## Boron-doped crystals that contain carbon: distance to the site's neighbours and substitution energy

This table lists the distance to the site's neighbours and substitution energy of 15 boron-doped crystals that contain carbon. All values were calculated with MACE-MPA-0 in MACE.

```
crystal     crystal structure                                                            defect  mean distance to neighbours (Å)  substitution energy (eV)
Nb2SnC               P6_3/mmc                                         B-doped, cell of 32 atoms                            2.266                    -0.030
Ti4CN3                 P4/mmm                                         B-doped, cell of 32 atoms                            2.171                     2.588
TiTaCN                    R3m                                         B-doped, cell of 28 atoms                            2.189                     0.320
Si3GeSn2C4               P3m1                                         B-doped, cell of 40 atoms                            2.117                    -0.470
SiGe6C                   P3m1                                         B-doped, cell of 32 atoms                            2.088                     0.367
C                    I4_1/amd  B-doped, −1% biaxial strain in the (001) plane, cell of 32 atoms                            1.586                     0.998
SnC                      P3m1                                         B-doped, cell of 24 atoms                            1.607                    -1.214
Nb2CS                P6_3/mmc                                         B-doped, cell of 32 atoms                            2.244                    -0.436
HfTa2C3                I4/mmm                                         B-doped, cell of 30 atoms                            2.296                     0.735
TiSi4C5                    Cm                                         B-doped, cell of 30 atoms                            1.756                     1.879
Hf4CN2                  I-4m2                                         B-doped, cell of 35 atoms                            2.327                     2.664
LiC6                   P6/mmm                                         B-doped, cell of 28 atoms                            1.491                    -0.599
Ti2CN                    R-3m                                         B-doped, cell of 28 atoms                            2.190                     1.122
Ta4CN                   P-3m1                                         B-doped, cell of 24 atoms                            2.231                     0.916
Si5SnC6                    Cm                                         B-doped, cell of 36 atoms                            1.812                     1.694
```

B-doped Hf4CN2 has the highest substitution energy in the table, at 2.664 eV. The lowest substitution energy belongs to B-doped SnC, at -1.214 eV. Within this set, there is no clear link between distance to the site's neighbours and substitution energy. The mean substitution energy is 1.522 eV among the 5 crystals that contain nitrogen and 0.292 eV among the others. B-doped Ti4CN3 (2.171 Å) and B-doped TiTaCN (2.189 Å) are close in distance to the site's neighbours, but their substitution energies differ clearly, at 2.588 eV and 0.320 eV.